### Density, elastic constant C13, elastic constant C12 and elastic constant C44 calculated for crystals of space group P-3m1

Using the unnamed code, we computed the density, elastic constant C13, elastic constant C12 and elastic constant C44 of 17 crystals of space group P-3m1 at the PBEsol level. The results are listed in the table.

```
crystal	density (g/cm³)	C13 (GPa)	C12 (GPa)	C44 (GPa)
Nb3Mo3C2N4	8.54	216.83	187.9	237
Ir3Si2	15.00	212.20	196.1	144
Ti3Mo3C2O4	7.13	177.87	146.2	122
TiNbC2	6.18	129.61	142.7	131
Al3Ni2Ru	6.76	104.46	138.1	31
Sc2InN3	5.88	101.66	112.0	103
Sc5GaN6	4.83	100.48	122.2	122
LaSc2N3	5.67	99.36	95.3	116
LaIn2N3	7.97	97.16	110.6	62
Sc3Sb2S	5.22	63.78	43.3	68
NiSn2	8.27	63.22	56.8	35
Cd2SnS3	5.80	57.56	55.5	36
Ba2SrF6	4.84	46.55	47.2	29
SrCaCu2P2	4.63	43.85	42.8	46
MgCdSe2	5.69	42.44	52.4	14
KTiS2	3.15	35.15	33.6	36
ScInW2O8	5.10	18.52	44.3	12
```

A higher elastic constant C12 is, for most of the crystals, accompanied by a higher density. For Sc5GaN6 and Cd2SnS3 the trend is reversed: Sc5GaN6 has the higher elastic constant C12 of the two (122.2 GPa against 55.5 GPa), while its density is lower (4.83 g/cm³ against 5.80 g/cm³).

The calculations leave open whether all of the crystals considered can be made, as some of them exist only on paper.